Crystals that contain cadmium: calculated mean nearest-neighbour distance, shear modulus, bulk modulus and density

The table gives the mean nearest-neighbour distance, shear modulus, bulk modulus and density of 8 crystals that contain cadmium, all of which I computed at the PET-MAD-S 1.6+D3(BJ) level using UPET.

| crystal | structure | mean nearest-neighbour distance (Å) | shear modulus (GPa) | bulk modulus (GPa) | density (g/cm³) |
|---|---|---|---|---|---|
| CdSiAs2 | I-42d | 2.424 | 34.2 | 67 | 5.115 |
| BeCdSeS | P3m1 | 2.287 | 25.1 | 64 | 4.679 |
| MgZn2CdTeS3 | Pmm2 | 2.423 | 23.0 | 61 | 4.358 |
| Zn2Cd3Se2S3 | R3m | 2.451 | 19.4 | 61 | 5.024 |
| Zn2Cd2TeSe2S | P31m | 2.489 | 19.3 | 54 | 5.424 |
| CdAg2SiTe4 | I-42m | 2.630 | 14.0 | 47 | 5.801 |
| Cd2TeSe | Pmn2_1 | 2.689 | 13.5 | 44 | 5.715 |
| ZnCdHg8S10 | C222 | 2.495 | 12.9 | 59 | 7.014 |

Crystals with a larger mean nearest-neighbour distance tend to have a lower bulk modulus. An exception is found for CdSiAs2 and BeCdSeS: the mean nearest-neighbour distance of CdSiAs2 is larger (2.424 Å against 2.287 Å), yet its bulk modulus is higher (67 GPa against 64 GPa).

At the upper end of the bulk modulus values lies CdSiAs2 with 67 GPa. At the lower end lies Cd2TeSe with 44 GPa. I find a mean bulk modulus of 52 GPa for the 4 crystals that contain tellurium, and of 63 GPa for all others.